### Table of minimum direct gap and electron affinity for sheets that contain selenium

Calculated minimum direct gap and electron affinity are given for 8 sheets that contain selenium. The calculations used PBE+D3 and were run in PySCF 2.15.1. Geometry relaxation had been carried out with PBE+D3(BJ) and was not repeated here.

```
crystal,form,minimum direct gap (eV),electron affinity (eV)
GeSn2Se6,single layer,0.4,5.446
SnSe2,3 layers,0.9,5.421
Bi2Se3,single layer,1.3,5.092
HgSnSe2,4 layers,0.9,4.824
BiSbTeSe2,"turned 180°, Se over Sb",0.7,4.672
InSe,"turned 180°, Se over Se",1.3,4.588
GaInSeS,single layer,1.4,4.442
GaSe,2 layers,1.5,3.935
```

At the upper end of the minimum direct gap range is GaSe with 1.5 eV. At the lower end is GeSn2Se6 with 0.4 eV. A larger electron affinity mostly goes with a smaller minimum direct gap in this set. The tendency does not hold for Bi2Se3 compared with BiSbTeSe2. With a larger electron affinity (5.092 eV, against 4.672 eV for BiSbTeSe2), Bi2Se3 has a larger minimum direct gap, 1.3 eV against 0.7 eV. A similar electron affinity does not imply a similar minimum direct gap: GeSn2Se6 and SnSe2 have electron affinities of 5.446 eV and 5.421 eV, but minimum direct gaps of 0.4 eV and 0.9 eV.